This table covers work function, surface energy, mean nearest-neighbour distance and density of states near the Fermi level for 14 films with (100) faces. The numbers come from calculations. They were run in GPAW with PBE.

| crystal | crystal structure | film | work function (eV) | surface energy (J/m²) | mean nearest-neighbour distance (Å) | DOS within 0.2 eV of the Fermi level (states/eV per atom) |
|---|---|---|---|---|---|---|
| CuSeS(100) | Pca2_1 | 6.0 Å | 5.292 | 0.175 | 2.2886 | 0.878 |
| GeAs(100) | I4mm | 13.1 Å | 4.780 | 0.561 | 2.5170 | 0.461 |
| VO2(100) | rutile | 4.6 Å | 5.538 | 0.594 | 1.8057 | 0.419 |
| Li2Mg(100) | Cmcm | 12.2 Å | 3.401 | 0.603 | 2.8684 | 0.621 |
| AlCu(100) | C2/m | 8.6 Å | 4.408 | 0.815 | 2.5882 | 0.301 |
| TiMoSi2Ge2(100) | C2 | 4.2 Å | 4.541 | 1.241 | 2.5654 | 0.489 |
| Si2GeSnC2(100) | I-4m2 | 5.3 Å | 4.906 | 1.293 | 2.0328 | 0.488 |
| NbWO4(100) | I-4m2 | 6.0 Å | 4.150 | 1.294 | 1.9592 | 0.462 |
| Al4CuRu(100) | I422 | 9.0 Å | 4.292 | 1.588 | 2.5260 | 0.572 |
| Co3PdGe4(100) | C2/m | 5.8 Å | 4.525 | 1.740 | 2.3768 | 0.878 |
| Si2C(100) | Imm2 | 4.8 Å | 5.193 | 1.781 | 1.9408 | 0.519 |
| TiTaSi2(100) | Cmmm | 10.7 Å | 4.090 | 1.958 | 2.5801 | 0.657 |
| TiCu(100) | P4/nmm | 4.7 Å | 3.672 | 1.999 | 2.5898 | 1.163 |
| TiMo(100) | Cmmm | 6.3 Å | 3.636 | 2.499 | 2.5883 | 1.540 |

There is an inverse trend here. Where the mean nearest-neighbour distance is larger, the work function is mostly smaller. GeAs(100) and NbWO4(100) break this trend. GeAs(100) has the larger mean nearest-neighbour distance of the two, 2.5170 Å against 1.9592 Å. Yet its work function is larger: 4.780 eV against 4.150 eV. The mean nearest-neighbour distance of NbWO4(100) is 1.9592 Å. The mean nearest-neighbour distance of Si2C(100) is 1.9408 Å, nearly the same. The work function is 4.150 eV for NbWO4(100) and 5.193 eV for Si2C(100). The top value of the mean nearest-neighbour distance belongs to Li2Mg(100): 2.8684 Å. The bottom value belongs to VO2(100): 1.8057 Å.